We calculated volume per atom, density and formation energy for 9 crystals of four elements with PBEsol, using VASP, and put the results in the table below.

```
crystal	structure	volume per atom (Å³)	density (g/cm³)	formation energy (eV/atom)
LaLu4Y3O12	Pm	13.6	7.94	-3.583
Ba2FeMoO6	P4/mmm	13.0	6.69	-2.353
YScGaN3	Cmmm	11.9	5.70	-1.237
RbReN2F2	C2/c	16.8	5.55	-1.077
Ta3Mo3Si2C4	P3m1	12.2	10.62	-0.422
BeCdTeSe	P3m1	25.0	5.45	-0.325
AgAsSeS	R3m	19.4	6.30	-0.090
AlGaIn2Sb4	Cm	31.8	5.32	-0.084
AlInB10As12	Cm	15.4	5.17	0.109
```

The range of density runs from 5.17 g/cm³ for AlInB10As12 up to 10.62 g/cm³ for Ta3Mo3Si2C4. Crystals with a higher density mostly have a lower formation energy. Ta3Mo3Si2C4 and Ba2FeMoO6 don't follow the trend. The density of Ta3Mo3Si2C4 is 10.62 g/cm³, that of Ba2FeMoO6 6.69 g/cm³, yet Ta3Mo3Si2C4 has the higher formation energy: -0.422 eV/atom against -2.353 eV/atom.